**Films that contain germanium: ionisation energy and mean nearest-neighbour distance**

For 13 films that contain germanium, the table gives the ionisation energy and mean nearest-neighbour distance that VASP yields at the PBEsol level.

| crystal | crystal structure | film | ionisation energy (eV) | mean nearest-neighbour distance (Å) |
|---|---|---|---|---|
| GeTe(100) | rock salt | 6.0 Å | 4.02 | 2.702 |
| Ge4SnTe2S3(11-20) | R3m | 8.1 Å | 4.82 | 2.530 |
| GeSb2Se4(11-20) | R-3m | 3.9 Å | 5.23 | 2.510 |
| Li2GePbS4(100) | I-42m | 13.0 Å | 6.23 | 2.365 |
| ZnGeAsP(11-20) | R3m | 3.9 Å | 5.47 | 2.281 |
| Si2GeC(100) | Pmn2_1 | 6.8 Å | 4.90 | 1.975 |
| Y2HfGeO7(010) | Cm | 4.6 Å | 4.95 | 1.900 |
| MgGeO2(001) | Pnma | 5.0 Å | 5.98 | 1.884 |
| GeO2(100) | rutile | 8.9 Å | 8.41 | 1.854 |
| MgGeO3(100) | C2/m | 6.2 Å | 7.90 | 1.819 |
| Al4GeO8(001) | C2/m | 15.1 Å | 6.66 | 1.790 |
| SiGeO4(010) | P2_1/c | 8.6 Å | 8.45 | 1.768 |
| Al2SiGeO7(010) | Cm | 11.8 Å | 7.13 | 1.716 |

Crystals with a higher ionisation energy mostly have a smaller mean nearest-neighbour distance. An exception is Li2GePbS4(100), whose ionisation energy of 6.23 eV is higher than that of Y2HfGeO7(010) (4.95 eV), while its mean nearest-neighbour distance, 2.365 Å, is larger than that of Y2HfGeO7(010), 1.900 Å. Despite a similar ionisation energy, 4.82 eV for Ge4SnTe2S3(11-20) and 4.90 eV for Si2GeC(100), the two differ clearly in the mean nearest-neighbour distance: 2.530 Å against 1.975 Å.